**Computed maximum atomic orbital moment and maximum atomic spin moment for crystals that contain manganese**

With r2SCAN+SOC in VASP, the maximum atomic orbital moment and maximum atomic spin moment were calculated for 9 crystals that contain manganese, and the table collects the results. Before these calculations, the structures were relaxed with r2SCAN.

| crystal | max. orbital moment of an atom (μB) | max. spin moment of an atom (μB) |
|---|---|---|
| CaMnO2 (P4/mmm) | 0.00 | 4.5 |
| ScMnS2 (P4/mmm) | 0.01 | 4.3 |
| MnNi4Ge3 (Im-3m) | 0.01 | 3.9 |
| MnIn2 (P4/mmm) | 0.01 | 3.7 |
| MnIr (P4/mmm) | 0.09 | 3.4 |
| MnB2 (P6/mmm) | 0.01 | 3.0 |
| MnAlCo2 (Heusler) | 0.01 | 2.9 |
| Mn2C (I4/mcm) | 0.00 | 2.7 |
| MnGa2 (P4/mmm) | 0.00 | 2.5 |

In this table, the maximum atomic spin moment and the maximum atomic orbital moment show no clear connection. The maximum atomic spin moment of CaMnO2, 4.5 μB, is the largest in the table, and that of MnGa2, 2.5 μB, is the smallest.